Below are 9 crystals that contain aluminium. Their minimum optical phonon frequency, Drude plasma energy and maximum zone-centre phonon frequency without LO shift come from calculations with PBEsol, run in GPAW 26.7.0. The mean atomic mass follows from the formula alone. No calculation of the crystal is needed for it.

| crystal | min. optical phonon at Γ (cm⁻¹) | Drude plasma energy (eV) | max. phonon at Γ, no LO shift (cm⁻¹) | mean atomic mass (u) |
|---|---|---|---|---|
| TiNbAlW (P4mm) | 156 | 2.9 | 311.5 | 87.9 |
| TiAlCoRh (P4mm) | 164 | 3.3 | 399.5 | 59.2 |
| AlGaCo2 (P4/mmm) | 195 | 4.0 | 370.6 | 53.6 |
| AlCo2W (P4/mmm) | 157 | 4.7 | 361.7 | 82.2 |
| ZrAlCuAg (P4mm) | 129 | 5.0 | 289.3 | 72.4 |
| TiTaAl2 (Pmmm) | 91 | 5.1 | 319.7 | 70.7 |
| AlNiCu (P3m1) | 111 | 5.9 | 347.2 | 49.7 |
| AlCuAg (P3m1) | 84 | 7.6 | 295.9 | 66.1 |
| Al3Cu (Cu3Au type) | 114 | 10.5 | 339.3 | 36.1 |

The Drude plasma energy and the minimum optical phonon frequency tend to move in opposite directions. A crystal with a higher Drude plasma energy usually has a lower minimum optical phonon frequency. AlGaCo2 and TiNbAlW go against this tendency. AlGaCo2 has the higher Drude plasma energy of the two (4.0 eV and 2.9 eV), but its minimum optical phonon frequency of 195 cm⁻¹ is higher than that of TiNbAlW, which is 156 cm⁻¹.